Maximum shift of a host atom and outward shift of the neighbours of point defects in crystals that contain antimony

Computed with PBE (VASP): maximum shift of a host atom and outward shift of the neighbours for 11 point defects in crystals that contain antimony.

```json
[
  {"crystal": "CaGa2Sb2", "crystal structure": "R-3m", "defect": "Ca vacancy, cell of 34 atoms", "max. shift of a host atom (Å)": 0.1, "mean outward shift of neighbours (Å)": -0.047},
  {"crystal": "In2SbAs", "crystal structure": "P3m1", "defect": "In-on-Sb antisite, +1% biaxial strain in the (0001) plane, cell of 36 atoms", "max. shift of a host atom (Å)": 0.1, "mean outward shift of neighbours (Å)": 0.006},
  {"crystal": "Al5Ga3Sb8", "crystal structure": "Cm", "defect": "Al-on-Sb antisite (site 6 of 6), cell of 32 atoms", "max. shift of a host atom (Å)": 0.1, "mean outward shift of neighbours (Å)": -0.094},
  {"crystal": "Al2GaIn2Sb5", "crystal structure": "R3m", "defect": "In-on-Al antisite (site 1 of 2), cell of 30 atoms", "max. shift of a host atom (Å)": 0.1, "mean outward shift of neighbours (Å)": 0.125},
  {"crystal": "Al2In3Sb3As2", "crystal structure": "Imm2", "defect": "Sb-on-In antisite (site 2 of 3), cell of 30 atoms", "max. shift of a host atom (Å)": 0.2, "mean outward shift of neighbours (Å)": 0.114},
  {"crystal": "GeSb2Te4", "crystal structure": "R-3m", "defect": "Ge-on-Sb antisite, cell of 28 atoms", "max. shift of a host atom (Å)": 0.2, "mean outward shift of neighbours (Å)": -0.105},
  {"crystal": "AlSb", "crystal structure": "Cmc2_1", "defect": "Sb-on-Al antisite, +1.2% biaxial strain in the (11-20) plane, cell of 32 atoms", "max. shift of a host atom (Å)": 0.3, "mean outward shift of neighbours (Å)": 0.268},
  {"crystal": "NaSbSeS", "crystal structure": "R3m", "defect": "Se-on-Na antisite, cell of 28 atoms", "max. shift of a host atom (Å)": 0.4, "mean outward shift of neighbours (Å)": 0.075},
  {"crystal": "InBi2SbTe6", "crystal structure": "–", "defect": "Sb-on-Te antisite (next to 1 Bi and 2 In), sheet, cell of 20 atoms", "max. shift of a host atom (Å)": 0.5, "mean outward shift of neighbours (Å)": 0.067},
  {"crystal": "In5Sb3As2", "crystal structure": "R3m", "defect": "Sb vacancy (site 1 of 3), cell of 29 atoms", "max. shift of a host atom (Å)": 0.7, "mean outward shift of neighbours (Å)": -0.150},
  {"crystal": "AlGa3InSb5", "crystal structure": "R3m", "defect": "Sb vacancy (next to 4 Ga), cell of 29 atoms", "max. shift of a host atom (Å)": 0.9, "mean outward shift of neighbours (Å)": -0.020}
]
```

Here the maximum shift of a host atom and the outward shift of the neighbours look unrelated.